### Films with (11-20) faces: electron affinity, surface energy and band gap

Calculations with PBEsol in Quantum ESPRESSO gave the electron affinity, surface energy and band gap shown here. The table contains 9 films with (11-20) faces.

| crystal | crystal structure | film | electron affinity (eV) | surface energy (J/m²) | band gap (eV) |
|---|---|---|---|---|---|
| HgZnTe2(11-20) | R3m | 8.9 Å | 3.99 | 0.207 | 1.085 |
| HgPbTeS(11-20) | R3m | 4.8 Å | 3.50 | 0.233 | 1.708 |
| AlIn2SbAs2(11-20) | P3m1 | 8.6 Å | 3.98 | 0.460 | 0.970 |
| Al3Ga2Sb4As(11-20) | R3m | 8.6 Å | 4.16 | 0.586 | 0.666 |
| GaAlAs2(11-20) | R3m | 4.0 Å | 3.77 | 0.613 | 1.663 |
| AlInAs2(11-20) | R3m | 6.2 Å | 4.83 | 0.676 | 0.340 |
| AlGa2In2P5(11-20) | R3m | 7.9 Å | 4.15 | 0.747 | 1.243 |
| MgCd2O3(11-20) | P3m1 | 6.9 Å | 4.61 | 0.871 | 1.090 |
| Al4C3(11-20) | R-3m | 5.0 Å | 4.46 | 2.105 | 0.245 |

The band gap and the electron affinity tend to move in opposite directions. Where the band gap is larger, the electron affinity is mostly smaller. AlGa2In2P5(11-20) and AlIn2SbAs2(11-20) form an exception. The band gap of AlGa2In2P5(11-20) is 1.243 eV, against 0.970 eV for AlIn2SbAs2(11-20). The electron affinity of AlGa2In2P5(11-20) is 4.15 eV, which is larger than the 3.98 eV of AlIn2SbAs2(11-20). Among these crystals, the electron affinity is largest for AlInAs2(11-20) (4.83 eV). It is smallest for HgPbTeS(11-20) (3.50 eV).